**Mean nearest-neighbour distance and density of crystals of four elements**

This table holds calculated mean nearest-neighbour distance and density for 17 crystals of four elements. The method is PET-OMAD-S, the program UPET.

| crystal | structure | mean nearest-neighbour distance (Å) | density (g/cm³) |
|---|---|---|---|
| K2AgBiI6 | Fm-3m | 3.18 | 4.6 |
| CaSn3Se2S2 | P4/mmm | 2.92 | 5.2 |
| BaCaPd4Sb4 | I4/mmm | 2.84 | 7.7 |
| BaZrPI | R3m | 2.83 | 5.8 |
| TiTaNbAl9 | Cm | 2.70 | 5.0 |
| SrZnPdGe2 | I-4m2 | 2.68 | 7.0 |
| CuAg2SbSe4 | Fmm2 | 2.46 | 6.0 |
| Al3GaSb2P2 | R3m | 2.46 | 3.9 |
| Ni2Ir2SiGe3 | Pm | 2.37 | 11.2 |
| GaInCu2S4 | I-4 | 2.30 | 4.7 |
| Lu2CoRu5B4 | Cmmm | 2.26 | 10.8 |
| NaAgB2Se4 | I422 | 2.25 | 5.4 |
| Sc8AlBN10 | R-3m | 2.16 | 4.3 |
| Nb5V2C3N4 | Imm2 | 2.12 | 7.6 |
| Si3SnPbC3 | P3m1 | 2.04 | 5.9 |
| ZnCuRh4O8 | F-43m | 2.00 | 7.3 |
| SrZrAl2O6 | R32 | 1.96 | 5.4 |

The mean nearest-neighbour distance does not follow the density in any clear way here.